Calculated band gaps of crystals that contain thallium

Calculations with PBE in CP2K 2026.2 give the band gaps of the 10 crystals that contain thallium listed below. The crystal structures had been relaxed with PBEsol before these calculations. Mean atomic masses are given by the formula of each crystal and are not results of the calculations.

| crystal | structure | band gap (eV) | mean atomic mass (u) |
|---|---|---|---|
| Zr2TlSbO6 | Amm2 | 2.707 | 60 |
| Hf2TlSbO6 | Amm2 | 2.648 | 78 |
| Ti2TlSbO6 | Amm2 | 1.682 | 52 |
| LiInTl2Cl6 | P4/mmm | 1.600 | 74 |
| TlSn2SbO6 | Amm2 | 0.771 | 66 |
| GaTlBi2 | P4/mmm | 0.000 | 173 |
| GaTlAs2 | P4/mmm | 0.000 | 106 |
| Tl2FeGeTe4 | I-42m | 0.000 | 131 |
| Ti3TlC | Pm-3m | 0.000 | 72 |
| GaInTl2Se4 | P2/m | 0.000 | 114 |

In the series Ti2TlSbO6 1.682 eV, Zr2TlSbO6 2.707 eV, Hf2TlSbO6 2.648 eV, only one element changes, moving down its group, yet the band gap goes up at some steps and down at others. There is a tendency for the mean atomic mass to be lower in crystals whose band gap is larger.

The tendency does not hold for Hf2TlSbO6 and TlSn2SbO6. The band gap of Hf2TlSbO6 is larger (2.648 eV against 0.771 eV), but its mean atomic mass is higher (78 u against 66 u). Among the 4 crystals that contain oxygen, the mean band gap is 1.952 eV. The other crystals give a mean of 0.267 eV.